# Crystals of space group Cmcm and their calculated mean nearest-neighbour distance, Young's modulus and Debye temperature

The table lists the mean nearest-neighbour distance, Young's modulus and Debye temperature of 7 crystals of space group Cmcm. All values were calculated with PET-OMat-S in UPET.

| crystal | mean nearest-neighbour distance (Å) | Young's modulus (GPa) | elastic Debye temperature (K) |
|---|---|---|---|
| Li2In | 2.820 | 50.73 | 292.1 |
| Hf3CN2 | 2.273 | 399.30 | 503.0 |
| Na2PdAs2 | 2.731 | 26.58 | 178.4 |
| LaSi6 | 2.497 | 104.49 | 403.7 |
| TaFeO4 | 1.880 | 112.18 | 371.8 |
| ScZrHf2N | 2.390 | 156.32 | 327.3 |
| CoRu | 2.419 | 313.75 | 484.1 |

Where the mean nearest-neighbour distance is larger, the Young's modulus is usually lower. One exception concerns CoRu and TaFeO4. Of the two, CoRu has the larger mean nearest-neighbour distance, at 2.419 Å compared with 1.880 Å. Its Young's modulus of 313.75 GPa is nevertheless higher than the 112.18 GPa found for TaFeO4.

A similar mean nearest-neighbour distance does not imply a similar Young's modulus. ScZrHf2N and CoRu have mean nearest-neighbour distances of 2.390 Å and 2.419 Å but Young's moduli of 156.32 GPa and 313.75 GPa. Of the crystals listed, Li2In has the largest mean nearest-neighbour distance, at 2.820 Å. The smallest mean nearest-neighbour distance belongs to TaFeO4, at 1.880 Å.